Band gap, lattice parameter a and density for a set of crystals of space group P-4m2 that contain arsenic

This table contains 6 crystals of space group P-4m2 that contain arsenic and their band gap, lattice parameter a and density, each calculated with TPSS in VASP.

```
crystal  band gap (eV)  a (Å)  density (g/cm³)
In2AsN            0.00  3.949             6.07
In2SbAs           0.00  4.515             5.45
GaInAs2           0.00  4.187             5.30
Ga2SbAs           0.00  4.210             5.30
GaAlAs2           1.13  4.040             4.40
Al2SbAs           0.82  4.213             3.93
```

Where the band gap is larger, the density is usually lower. GaAlAs2 and Al2SbAs run against this tendency: GaAlAs2 has the larger band gap (1.13 eV against 0.82 eV), yet its density is higher (4.40 g/cm³ against 3.93 g/cm³). Moving down the group in the series Al2SbAs 3.93 g/cm³, Ga2SbAs 5.30 g/cm³, In2SbAs 5.45 g/cm³, the density grows at each step.